A table of transverse speed of sound, Poisson's ratio, bulk modulus and shear modulus for crystals that contain cadmium

The table below lists the transverse speed of sound, Poisson's ratio, bulk modulus and shear modulus of 14 crystals that contain cadmium, all calculated with PET-OMat-S in UPET 0.3.1.

```
crystal       structure  transverse speed of sound (km/s)  Poisson's ratio  bulk modulus (GPa)  shear modulus (GPa)
HfCdN2         I4_1/amd                             2.845             0.29                 171                 83.0
TaCd3        Cu3Au type                             2.074             0.30                  99                 46.4
Zn5CdSeS5          P3m1                             2.583             0.30                  63                 28.9
Cd2SnTe2Se        P-3m1                             1.763             0.31                  46                 20.6
MgZn3Cd3Se7         R3m                             1.977             0.32                  48                 19.3
ZnCdHgSe3          C222                             1.729             0.33                  47                 18.2
Mg3ZnCdTe5           Pm                             1.754             0.33                  35                 13.4
Mg2ZnCdS4          P3m1                             2.546             0.34                  57                 20.6
MgCdSeS              Cm                             2.067             0.35                  49                 16.6
MnCd3Te4          P-43m                             1.485             0.36                  37                 11.8
CdHg3TeSeS2        Amm2                             1.407             0.36                  42                 13.4
TaGaCd2P4          Pmm2                             1.860             0.37                  62                 17.9
Nb2ZnCdO7            C2                             2.065             0.38                  77                 20.2
ZnCdF4           I4_1/a                             1.638             0.41                  74                 14.3
```

In most rows, Poisson's ratio and shear modulus pull in opposite directions: a higher Poisson's ratio usually comes with a lower shear modulus. The rule does not hold for every pair. Nb2ZnCdO7 has a higher Poisson's ratio than Mg3ZnCdTe5 (0.38 against 0.33), yet a higher shear modulus (20.2 GPa against 13.4 GPa). HfCdN2 has the lowest Poisson's ratio in the set, 0.29, while that of ZnCdF4 is the highest, at 0.41.